The table below lists the band gap and electron affinity of 12 films that contain nitrogen. All values were calculated with PBE+D3 using CP2K. The crystal structures were relaxed beforehand with PBE, a different method from the one used for these values.

```
crystal          crystal structure                     film  band gap (eV)  electron affinity (eV)
AlGaInN3(11-20)               P3m1                    6.6 Å          1.104                     4.3
GaInAsN(11-20)                 R3m                    3.7 Å          1.259                     3.8
AlN(110)               zinc blende                   15.6 Å          2.823                     2.9
Al4InN5(10-10)                   –  14 Å, In at the surface          0.751                     3.9
Ge3N4(0001)                 P6_3/m                    6.2 Å          0.994                     5.2
InN(11-20)                wurtzite                    9.0 Å          0.402                     5.0
Ge2SnN4(010)                P2_1/m                    6.4 Å          0.555                     5.5
Si2CN4(100)                   Aea2                    8.3 Å          3.609                     3.1
In2PN(11-20)                  P3m1                    5.8 Å          0.567                     4.7
Ca2NF(11-20)                  R-3m                    7.1 Å          0.988                     1.9
GaAl3N4(11-20)                P3m1                    7.9 Å          2.385                     3.3
Si3N4(0001)                 P6_3/m                    7.3 Å          1.908                     4.0
```

There is a tendency in the table for the band gap to be smaller where the electron affinity is larger. The tendency is not without exceptions. Compare Si3N4(0001) with Ca2NF(11-20): the electron affinity of Si3N4(0001), 4.0 eV, is larger than the 1.9 eV of Ca2NF(11-20), and yet the band gap of Si3N4(0001), 1.908 eV, is larger than that of Ca2NF(11-20), 0.988 eV.

Of all the crystals listed, Si2CN4(100) has the largest band gap, at 3.609 eV. The smallest band gap belongs to InN(11-20), at 0.402 eV. Among the crystals, 5 contain indium. Their mean band gap is 0.817 eV, against 1.895 eV for the other crystals.